We calculated the elastic constant C12 and Debye temperature for 6 crystals of three elements with RPBE in VASP 6.6.1, and the results are listed below.

| crystal | structure | C12 (GPa) | elastic Debye temperature (K) |
|---|---|---|---|
| Zn2TeSe | P3m1 | 30 | 231.0 |
| Ga3AlAs4 | P-43m | 39 | 333.3 |
| NaLaO2 | I4_1/amd | 82 | 346.1 |
| Sc2TeO2 | I4/mmm | 53 | 358.6 |
| Ga3BAs4 | P-43m | 43 | 366.6 |
| Al3As2P | I-4m2 | 25 | 424.5 |

The Debye temperature does not follow the elastic constant C12 in any clear way for these crystals. The crystals that contain arsenic, 3 in all, have a mean elastic constant C12 of 36 GPa, while the other crystals have a mean of 55 GPa. The elastic constant C12 runs from 25 GPa for Al3As2P up to 82 GPa for NaLaO2.